Calculated values: mean nearest-neighbour distance, lattice parameter b and density of crystals of space group Pm that contain carbon

The table lists the calculated mean nearest-neighbour distance, lattice parameter b and density of 13 crystals of space group Pm that contain carbon, obtained with r2SCAN in the unnamed plane-wave code.

| crystal | mean nearest-neighbour distance (Å) | b (Å) | density (g/cm³) |
|---|---|---|---|
| Ta7NbC2N2 | 2.17 | 3.100 | 14.3 |
| Ta2NbCN2 | 2.09 | 2.927 | 11.7 |
| Ta4NbMo3C6 | 2.15 | 3.109 | 11.7 |
| Ta2NbMoC3 | 2.16 | 3.115 | 11.5 |
| Zr3Hf3C2N2 | 2.27 | 3.278 | 9.7 |
| Zr3HfSi2C2 | 2.36 | 3.407 | 7.6 |
| TiNb2CN2 | 2.09 | 2.892 | 6.7 |
| Si4Ge3SnPb3C5 | 2.09 | 3.472 | 6.5 |
| Ge5C3 | 2.04 | 3.390 | 5.8 |
| Si2Ge3SnPbC | 2.24 | 3.933 | 5.7 |
| Si4Ge3Sn3PbC5 | 2.08 | 3.505 | 5.7 |
| HfSi7C8 | 1.89 | 3.135 | 4.4 |
| Si7C | 2.14 | 3.623 | 2.5 |

Among these crystals, Si2Ge3SnPbC has the largest lattice parameter b, at 3.933 Å, and TiNb2CN2 the smallest lattice parameter b, at 2.892 Å. As a tendency, a lower density is found together with a larger lattice parameter b. One exception is Si4Ge3SnPb3C5, whose lattice parameter b (3.472 Å) is larger than that of HfSi7C8 (3.135 Å) while its density (6.5 g/cm³) is higher than that of HfSi7C8 (4.4 g/cm³). The same holds for Ta4NbMo3C6 and TiNb2CN2: although the lattice parameter b of Ta4NbMo3C6 (3.109 Å) is larger than that of TiNb2CN2 (2.892 Å), the density of Ta4NbMo3C6 (11.7 g/cm³) is higher than that of TiNb2CN2 (6.7 g/cm³). A pair with similar lattice parameter b but clearly different density is Ta4NbMo3C6 (3.109 Å, 11.7 g/cm³) and HfSi7C8 (3.135 Å, 4.4 g/cm³).

Calculations of this kind do not establish that each of these crystals can be prepared, and some are purely hypothetical.